## Table of energy above the bulk and band gap for sheets that contain bismuth

The table below gives the energy above the bulk and band gap of 17 sheets that contain bismuth, all calculated with PBE+D3(BJ) in VASP 6.6.1.

| crystal | form | energy above the bulk (J/m²) | band gap (eV) |
|---|---|---|---|
| BiI3 | 4 layers | 0.215 | 2.4 |
| LaBiI2O2 | single layer | 0.318 | 1.7 |
| BiIO | 2 layers | 0.313 | 1.6 |
| Sc2BiSbTe2Se4 | single layer | 0.542 | 1.3 |
| Bi2TeSe2 | 3 layers | 0.427 | 0.7 |
| Bi4SeS5 | 2 layers | 0.369 | 0.6 |
| BiAsTeSe2 | 2 layers | 0.445 | 0.5 |
| BiSb3Te5S | single layer | 0.610 | 0.5 |
| Bi3SbTe3S3 | 2 layers | 0.411 | 0.5 |
| GeSnBi4Te8 | 2 layers | 0.516 | 0.0 |
| In2Bi2As3Br3 | 3 layers | 0.512 | 0.0 |
| NaBiAsBr | 2 layers | 1.413 | 0.0 |
| GeSnBi4Se8 | 2 layers | 0.450 | 0.0 |
| In2BiSb | 4 layers | 0.915 | 0.0 |
| NbBiCl | single layer | 0.470 | 0.0 |
| NbBiC2 | 3 layers | 0.628 | 0.0 |
| VBiSe2S2 | 2 layers | 0.503 | 0.0 |

- At one end of the range stands NaBiAsBr, with an energy above the bulk of 1.413 J/m². At the other stands BiI3, with 0.215 J/m².
- On the whole, the band gap is smaller where the energy above the bulk is higher.
- The tendency does not hold for BiSb3Te5S and GeSnBi4Se8. With an energy above the bulk of 0.610 J/m², BiSb3Te5S exceeds GeSnBi4Se8 (0.450 J/m²), while its band gap of 0.5 eV is larger than the 0.0 eV of GeSnBi4Se8.
- Sc2BiSbTe2Se4 and BiAsTeSe2 also depart from the tendency: Sc2BiSbTe2Se4 has the higher energy above the bulk (0.542 J/m² against 0.445 J/m²), yet its band gap of 1.3 eV is larger than the 0.5 eV of BiAsTeSe2.
- The 3 crystals that contain arsenic have a mean energy above the bulk of 0.790 J/m², against 0.478 J/m² for the others.